Results for point defects in crystals that contain hydrogen: maximum shift of a host atom, gap between filled and empty levels and defect formation energy

For this part of the work we calculated the maximum shift of a host atom, gap between filled and empty levels and defect formation energy of 17 point defects in crystals that contain hydrogen, using PBEsol as implemented in VASP, and the results are collected in the table below.

```
crystal   crystal structure                                                                       defect  max. shift of a host atom (Å)  gap between filled and empty levels (eV)  defect formation energy (eV)
K4NiPtH4             P4/mmm                                             K interstitial, cell of 31 atoms                          0.577                                     0.000                          1.69
Cu4HN                 P-42m   Li interstitial, +1.2% biaxial strain in the (001) plane, cell of 25 atoms                          0.612                                     0.000                         -0.60
YHSe                  P-6m2                                            Li interstitial, cell of 25 atoms                          0.100                                     0.000                          0.90
LiAlH4               I4_1/a                                                 Li vacancy, cell of 59 atoms                          0.182                                     0.000                          3.58
Ca2HN                 P-3m1                                                  N vacancy, cell of 35 atoms                          0.116                                     0.000                          3.24
YH2Cl                P6/mmm                                                 Cl vacancy, cell of 31 atoms                          0.155                                     0.000                          4.06
AlSnHN2               P-6m2                                          Al-on-Sn antisite, cell of 30 atoms                          0.106                                     0.000                         -0.89
Ca3SnH2                Cmcm                                   Ca vacancy (4-fold site), cell of 23 atoms                          0.152                                     0.000                          3.47
Mg2FeH6               Fm-3m                                                 Mg vacancy, cell of 35 atoms                          0.089                                     0.000                          4.51
Ca2AsH               P4/mmm                                                 As vacancy, cell of 31 atoms                          0.077                                     0.000                          3.61
LiHS                 Pmc2_1                                    H vacancy (site 2 of 2), cell of 23 atoms                          0.447                                     0.130                          1.70
AlH6ClO4               C2/c                                            Cu interstitial, cell of 49 atoms                          0.575                                     0.153                          3.48
Li2PtH4              I4/mmm                                                 Pt vacancy, cell of 27 atoms                          1.097                                     0.986                          2.81
Cs3HF2                 Immm                                             O interstitial, cell of 31 atoms                          0.940                                     3.169                         -3.52
NaHO                   Pbcm                                                  O vacancy, cell of 23 atoms                          1.105                                     3.821                          3.82
AlHO2                Pmn2_1                                    O vacancy (site 2 of 2), cell of 31 atoms                          1.177                                     6.227                          4.90
CsKH2F4                I422  Cs-on-K antisite, +1.6% biaxial strain in the (001) plane, cell of 32 atoms                          0.200                                     6.647                         -0.24
```

The table suggests that a larger gap between filled and empty levels goes, more often than not, with a larger maximum shift of a host atom. Against this trend, the Cs-on-K antisite in CsKH2F4 combines a larger gap between filled and empty levels than the Li interstitial in Cu4HN (6.647 eV versus 0.000 eV) with a maximum shift of a host atom that is smaller (0.200 Å versus 0.612 Å).

Another pair that departs from the tendency is the H vacancy in LiHS and the K interstitial in K4NiPtH4. Although the gap between filled and empty levels of the H vacancy in LiHS is larger, at 0.130 eV compared with 0.000 eV, its maximum shift of a host atom is smaller, with 0.447 Å against 0.577 Å for the K interstitial in K4NiPtH4. Among these crystals, the O vacancy in AlHO2 has the largest maximum shift of a host atom, at 1.177 Å, while the As vacancy in Ca2AsH has the smallest, at 0.077 Å.

The defect energies are for neutral defects, taking the pure elements as the reservoir for the atoms that are added or removed.